### Worked example with crystals that contain boron: minimum direct gap and mean nearest-neighbour distance

Below you will find 10 crystals that contain boron. Their minimum direct gap and mean nearest-neighbour distance were calculated with PBE, and VASP was the program used. Only the mean atomic mass is not calculated here. It is simply derived from the formula of each crystal.

| crystal | structure | mean atomic mass (u) | minimum direct gap (eV) | mean nearest-neighbour distance (Å) |
|---|---|---|---|---|
| LiBF4 | Cmcm | 15.6 | 8.48 | 1.509 |
| BPC2 | P222_1 | 16.5 | 0.78 | 1.711 |
| ScB3N4 | Cm | 16.7 | 0.96 | 1.556 |
| Al2B3PN4 | Imm2 | 17.3 | 1.05 | 1.760 |
| MgZnB4C4 | P2/m | 18.1 | 1.10 | 1.729 |
| Al6GaBN8 | P-42m | 22.2 | 3.28 | 1.821 |
| Al6GaBP8 | P-42m | 30.6 | 1.41 | 2.269 |
| B6As5N | P31m | 37.8 | 1.57 | 1.866 |
| ZrHgB2O6 | R-3 | 40.9 | 2.98 | 1.565 |
| GaIn3BN5 | R3m | 49.5 | 0.15 | 1.948 |

The largest mean nearest-neighbour distance belongs to Al6GaBP8, at 2.269 Å. At the other end sits LiBF4, whose mean nearest-neighbour distance of 1.509 Å is the smallest in the table. One trend stands out: when the mean nearest-neighbour distance is larger, the mean atomic mass is in most cases higher too. Exceptions do occur, such as Al2B3PN4 compared with ZrHgB2O6. With 1.760 Å against 1.565 Å, Al2B3PN4 has the larger mean nearest-neighbour distance, but its mean atomic mass (17.3 u) is lower than that of ZrHgB2O6 (40.9 u). Look at ScB3N4 next to ZrHgB2O6. Both have about the same mean nearest-neighbour distance (1.556 Å against 1.565 Å), but the mean atomic mass is 16.7 u for ScB3N4 and 40.9 u for ZrHgB2O6.